The table covers 7 crystals that contain germanium. Its columns give the volume per atom and minimum optical phonon frequency. Every value comes from a calculation with PET-OMat-S in UPET.

```
crystal            volume per atom (Å³)  min. optical phonon at Γ (cm⁻¹)
Hf2SiGeO8 (P-4m2)                  24.5                            -32.0
SiGe2 (C2/m)                       22.5                             88.5
ZrSi2GeO8 (P3m1)                   21.3                           -125.5
EuPd2Ge2 (P4/nmm)                  19.7                             54.6
CdGePN (P3m1)                      18.8                             73.7
Mo3Si4Ge2 (C2/m)                   14.1                            150.1
Fe3GeC (Pm-3m)                     10.3                             91.3
```

In most pairs of crystals, the one with the larger volume per atom has the lower minimum optical phonon frequency. SiGe2 and EuPd2Ge2 break the tendency. With 22.5 Å³, the volume per atom of SiGe2 is larger than the 19.7 Å³ of EuPd2Ge2. Its minimum optical phonon frequency, 88.5 cm⁻¹, is higher than the 54.6 cm⁻¹ of EuPd2Ge2. For Hf2SiGeO8, the volume per atom is 24.5 Å³. No other crystal here reaches that. At the other end stands Fe3GeC, with 10.3 Å³.

A negative entry in the phonon table marks an imaginary frequency. Such a mode means the structure is unstable in this form.